For 11 crystals of space group Imm2 that contain nitrogen, the volume per atom, lattice parameter c and formation energy were calculated with PBE+D3(BJ), using the unnamed plane-wave code, and are given in the following table.

```
crystal	volume per atom (Å³)	c (Å)	formation energy (eV/atom)
AlIn3N4	14.104	6.2574	0.0857
Ga3AlN4	13.068	5.5359	-0.3516
InB3P2N2	14.286	5.5290	0.0990
Al2B2P3N	15.450	5.4357	-0.2546
InB3N4	11.468	5.1183	-0.0661
GaB3P2N2	14.234	5.0921	-0.0406
ScB3N4	10.398	5.0677	-0.4511
AlB3P2N2	14.043	5.0046	-0.2091
Al4B4P5N3	14.006	5.0011	-0.2779
AlBN2	9.601	4.5538	-0.9396
Al2B2PN3	11.585	4.4601	-0.6503
```

With respect to the lattice parameter c, the extremes are AlIn3N4 at 6.2574 Å and Al2B2PN3 at 4.4601 Å. Crystals with a larger lattice parameter c tend to have a higher formation energy as well.

A counterexample is provided by Ga3AlN4 and GaB3P2N2. The lattice parameter c is 5.5359 Å for Ga3AlN4 and 5.0921 Å for GaB3P2N2, so that of Ga3AlN4 is larger. The formation energy is -0.3516 eV/atom for Ga3AlN4 and -0.0406 eV/atom for GaB3P2N2, so that of Ga3AlN4 is lower. Likewise, ScB3N4 has a larger lattice parameter c than Al4B4P5N3, at 5.0677 Å compared with 5.0011 Å, but the formation energy of ScB3N4 (-0.4511 eV/atom) is lower than that of Al4B4P5N3 (-0.2779 eV/atom). The series AlB3P2N2 5.0046 Å, GaB3P2N2 5.0921 Å, InB3P2N2 5.5290 Å differs in one element only, taken from successive periods of the same group. The lattice parameter c increases monotonically along it. The mean lattice parameter c is 5.6349 Å over the 3 crystals that contain indium and 5.0189 Å over the remaining ones.